Computed longitudinal speed of sound, formation energy, volume per atom and Poisson's ratio for a set of crystals of space group P3m1 that contain phosphorus

The table lists the longitudinal speed of sound, formation energy, volume per atom and Poisson's ratio of 11 crystals of space group P3m1 that contain phosphorus, calculated with PET-OMat-S in UPET.

```
crystal   longitudinal speed of sound (km/s)  formation energy (eV/atom)  volume per atom (Å³)  Poisson's ratio
In8P3N5                                  4.8                        0.07                  19.6           0.3131
Al8P3N5                                  8.2                       −0.87                  13.8           0.3127
Ga3AsPN                                  5.3                       −0.17                  18.6           0.2772
GaIn5P6                                  4.8                       −0.24                  25.5           0.2686
AlGa2PN2                                 6.8                       −0.40                  14.3           0.2576
Ga8P3N5                                  6.2                       −0.26                  14.8           0.2569
Ga3SbAsP                                 4.5                       −0.24                  24.8           0.2427
Ta3Nb5P8                                 6.6                       −0.96                  16.1           0.2397
TaNbMoP3                                 6.6                       −0.85                  15.5           0.2370
CaMg2AsP                                 6.0                       −0.95                  22.8           0.2082
B3SbAsP                                  7.3                        0.10                  14.7           0.1666
```

Here longitudinal speed of sound and Poisson's ratio vary without a clear connection.